The table lists the volume per atom, lattice parameter c, lattice parameter b and density of 10 crystals of space group Cm that contain antimony. All values were calculated with PBEsol in the unnamed code.

| crystal | volume per atom (Å³) | c (Å) | b (Å) | density (g/cm³) |
|---|---|---|---|---|
| In6Sb3As2P | 30.80 | 7.68 | 4.4308 | 5.548 |
| AlSb | 24.35 | 7.43 | 3.1560 | 5.072 |
| Ga4SbAs3 | 24.07 | 7.05 | 4.0704 | 5.393 |
| AlGaInSb3 | 30.63 | 6.26 | 4.4271 | 5.212 |
| In6Sb3PN2 | 26.00 | 7.20 | 4.1090 | 5.925 |
| Ga4Sb3As | 27.01 | 7.32 | 4.2308 | 5.527 |
| Sr2MgCd3Bi2Sb2 | 30.46 | 8.21 | 4.7497 | 6.531 |
| Sr2Mg3CdBi2Sb2 | 30.42 | 8.20 | 4.7412 | 5.579 |
| In6Bi2Sb3P | 33.97 | 7.92 | 4.5800 | 6.123 |
| Ga2SbAs | 25.51 | 7.19 | 4.1517 | 5.470 |

Of the crystals listed, In6Bi2Sb3P has the largest volume per atom, at 33.97 Å³. The smallest volume per atom belongs to Ga4SbAs3, at 24.07 Å³. The data show a tendency for the lattice parameter b and the volume per atom to move together. A crystal with a larger lattice parameter b mostly has a larger volume per atom. A counterexample is found in Sr2MgCd3Bi2Sb2 and In6Sb3As2P. With 4.7497 Å against 4.4308 Å, Sr2MgCd3Bi2Sb2 has the larger lattice parameter b. With 30.46 Å³ against 30.80 Å³, its volume per atom is still smaller than that of In6Sb3As2P.